Calculated values of distance to the site's neighbours and maximum gap near the Fermi level are reported here for 19 iodine-doped crystals. They were obtained with VASP at the PBE level.

| crystal | crystal structure | defect | mean distance to neighbours (Å) | max. gap near the Fermi level (eV) |
|---|---|---|---|---|
| CsRbCl2O6 | R3m | I-doped, cell of 30 atoms | 1.824 | 4.430 |
| K4NaCl5 | R-3m | I-doped, cell of 30 atoms | 3.382 | 4.390 |
| MgTe | wurtzite | I-doped, −0.5% biaxial strain in the (0001) plane, cell of 36 atoms | 3.013 | 2.260 |
| Sr4Se3S | R-3m | I-doped, cell of 32 atoms | 3.287 | 2.188 |
| MgZnTe2 | P-4m2 | I-doped, cell of 32 atoms | 3.017 | 1.433 |
| MgZn4Se4S | R3m | I-doped, cell of 30 atoms | 2.907 | 1.167 |
| ZnSe | I-4m2 | I-doped, −1% biaxial strain in the (001) plane, cell of 32 atoms | 2.831 | 1.068 |
| ZnTe | zinc blende | I-doped, cell of 32 atoms | 2.920 | 1.000 |
| Zn3CdSe4 | Pmm2 | I-doped, +1.2% biaxial strain in the (100) plane, cell of 32 atoms | 2.890 | 0.802 |
| Zn5Te3Se2 | I-4m2 | I-doped, cell of 30 atoms | 2.881 | 0.759 |
| PbTe | rock salt | I-doped, cell of 32 atoms | 3.415 | 0.684 |
| Zn4Te3Se | R3m | I-doped, cell of 32 atoms | 2.897 | 0.653 |
| BiSbTe3 | – | I-doped, sheet, cell of 20 atoms | 3.261 | 0.651 |
| SnBiSbTe4 | – | I-doped, sheet, cell of 28 atoms | 3.366 | 0.614 |
| Bi3SbTe6 | – | I-doped, sheet, cell of 20 atoms | 3.382 | 0.603 |
| Tl3AsSe3 | R3m | I-doped, cell of 28 atoms | 3.453 | 0.545 |
| CuBr | zinc blende | I-doped, cell of 32 atoms | 2.574 | 0.482 |
| Cs2InAgBr6 | I4/mmm | I-doped, cell of 30 atoms | 2.911 | 0.349 |
| LiPSe2 | Cc | I-doped, +2.4% biaxial strain in the (100) plane, cell of 32 atoms | 2.935 | 0.346 |

The values of distance to the site's neighbours span the interval between 1.824 Å, for I-doped CsRbCl2O6, and 3.453 Å, for I-doped Tl3AsSe3. No clear relation between the distance to the site's neighbours and the maximum gap near the Fermi level is apparent in this table.